Below are 8 films that contain calcium. For each one the mean nearest-neighbour distance and surface energy were calculated with PET-OMat-S+D3(BJ), using UPET.

| crystal | crystal structure | film | mean nearest-neighbour distance (Å) | surface energy (J/m²) |
|---|---|---|---|---|
| Ca2TeSe(11-20) | R3m | 7.1 Å | 2.83 | 0.50 |
| CaMg2Bi2(0001) | P-3m1 | 22.8 Å | 2.96 | 0.70 |
| Ca2IN(11-20) | R-3m | 7.5 Å | 2.52 | 0.77 |
| CaBe2As2(11-20) | P-3m1 | 5.8 Å | 2.35 | 1.01 |
| CaZrS3(010) | Pnma | 5.5 Å | 2.47 | 1.13 |
| CaMgSi(010) | Pnma | 6.6 Å | 2.76 | 1.26 |
| CaSnO3(001) | Pnma | 8.4 Å | 2.11 | 1.46 |
| CaB6(110) | Pm-3m | 5.9 Å | 1.85 | 3.11 |

Of all the crystals, CaMg2Bi2(0001) has the largest mean nearest-neighbour distance. It is 2.96 Å. At the other end stands CaB6(110), with 1.85 Å. There is a trend. A higher surface energy tends to go with a smaller mean nearest-neighbour distance. Compare CaMgSi(010) and CaBe2As2(11-20). The surface energy is higher for CaMgSi(010), 1.26 J/m² against 1.01 J/m². Still, the mean nearest-neighbour distance of CaMgSi(010) is larger, 2.76 Å against 2.35 Å.